### Calculated electron affinity and ionisation energy of films that contain indium

For 7 films that contain indium we collect here the electron affinity and ionisation energy, obtained from calculations with r2SCAN+rVV10 in VASP. These calculations start from structures previously relaxed with PBE.

```
crystal,crystal structure,film,electron affinity (eV),ionisation energy (eV)
In2Se3(110),Imm2,11.6 Å,4.743,6.3
YInN2(001),I4_1/amd,9.4 Å,3.811,3.9
In2S3(0001),R-3c,11.9 Å,5.885,7.1
InSb(11-20),wurtzite,11.7 Å,3.986,4.9
AlIn3P4(010),Cm,6.2 Å,4.659,5.6
InN(110),zinc blende,14.3 Å,4.991,5.4
In2O3(0001),R-3c,9.8 Å,4.891,6.7
```

As a rule, crystals with a larger electron affinity also tend to have a higher ionisation energy, though the tendency is not strict. One exception is InN(110): its electron affinity of 4.991 eV is larger than that of In2Se3(110) (4.743 eV), but its ionisation energy, 5.4 eV, is lower than the 6.3 eV of In2Se3(110).